## Films with (001) faces: density of states near the Fermi level, work function, net spin moment per atom and surface energy

The table below lists the density of states near the Fermi level, work function, net spin moment per atom and surface energy of 6 films with (001) faces. I calculated all values with PBEsol in Quantum ESPRESSO 7.5.

| crystal | crystal structure | film | DOS within 0.2 eV of the Fermi level (states/eV per atom) | work function (eV) | net moment per atom (μB) | surface energy (J/m²) |
|---|---|---|---|---|---|---|
| Ti2CrN3(001) | Immm | 13.2 Å | 0.39 | 3.5 | 0.35 | 2.8 |
| CoCu(001) | P2/m | 6.1 Å | 1.00 | 5.0 | 0.84 | 2.0 |
| MnCoSi(001) | Pnma | 13.6 Å | 0.81 | 4.3 | 1.18 | 2.7 |
| Co5Pt(001) | P2/m | 18.4 Å | 1.06 | 5.2 | 1.50 | 2.7 |
| FeNi(001) | C2/m | 12.8 Å | 0.89 | 4.2 | 1.69 | 2.8 |
| Fe(001) | bcc | 4.2 Å | 1.18 | 3.9 | 2.80 | 2.9 |

As a rule of thumb, the surface energy and the work function pull in opposite directions here: where the surface energy is higher, the work function tends to be smaller. Co5Pt(001) and CoCu(001) break the pattern. With 2.7 J/m², Co5Pt(001) has the higher surface energy (against 2.0 J/m² for CoCu(001)), while its work function of 5.2 eV is larger than the 5.0 eV of CoCu(001). On average, the work function is 4.8 eV for the 3 crystals that contain cobalt and 3.9 eV for the rest.